# A look at elastic constant C12, density, elastic constant C11 and formation energy in crystals of three elements

Here are 10 crystals of three elements, with their elastic constant C12, density, elastic constant C11 and formation energy as calculated with PET-OMat-S using UPET.

| crystal | structure | C12 (GPa) | density (g/cm³) | C11 (GPa) | formation energy (eV/atom) |
|---|---|---|---|---|---|
| Ba3BiP | P-6m2 | 26.9 | 4.3 | 27 | −0.7718 |
| Mg10ZnPb | P-62m | 28.4 | 3.2 | 52 | −0.0063 |
| Zn3TeS2 | P3m1 | 34.4 | 4.6 | 97 | −0.6371 |
| Sn6BiAs3 | R-3m | 37.5 | 5.7 | 47 | 0.1623 |
| Mn4SnN4 | P-43m | 70.8 | 5.5 | 184 | −0.0913 |
| TiCrN | P3m1 | 83.3 | 5.8 | 387 | −0.8733 |
| Fe2Co2Pd3 | I4mm | 87.4 | 9.8 | 240 | −0.0196 |
| MnNi3Pt2 | P4/mmm | 116.8 | 13.3 | 313 | −0.0895 |
| GdMg2Pt9 | R-3m | 128.3 | 15.1 | 253 | −0.6316 |
| RuWN2 | P3m1 | 146.8 | 11.3 | 291 | 0.0595 |

Where the density is higher, the elastic constant C12 is mostly higher too. Ba3BiP and Mg10ZnPb go against this tendency. Ba3BiP has the higher density (4.3 g/cm³ against 3.2 g/cm³), yet its elastic constant C12 is lower than that of Mg10ZnPb: 26.9 GPa compared with 28.4 GPa. GdMg2Pt9 tops the list for density with 15.1 g/cm³, while Mg10ZnPb comes last with 3.2 g/cm³.